## Worked example: the minimum direct gaps of crystals of two elements

Here we look at 10 crystals of two elements. Their minimum direct gaps, as listed below, are results of calculations with GLLB-SC, performed in GPAW. It should be mentioned that the crystal structures were taken from an earlier relaxation with LDA. Unlike the other columns, the mean atomic mass does not come from the calculations but from the formula of each crystal.

| crystal | mean atomic mass (u) | minimum direct gap (eV) |
|---|---|---|
| InP (zinc blende) | 72.90 | 1.674 |
| K2Te (P6_3/mmc) | 68.60 | 4.169 |
| SnO2 (P3_121) | 50.24 | 3.741 |
| ZnS (P6_3mc) | 48.72 | 3.962 |
| GaN (zinc blende) | 41.87 | 3.221 |
| ZnO (wurtzite) | 40.69 | 2.386 |
| TiO2 (Fd-3m) | 26.62 | 5.864 |
| CaF2 (fluorite) | 26.02 | 13.630 |
| CO2 (Fd-3m) | 14.67 | 7.126 |
| BN (wurtzite) | 12.41 | 10.944 |

There is a general tendency for the mean atomic mass to be lower where the minimum direct gap is larger. The tendency does not hold for every pair. Compare K2Te and ZnO: K2Te has the larger minimum direct gap (4.169 eV against 2.386 eV), while its mean atomic mass is higher (68.60 u against 40.69 u).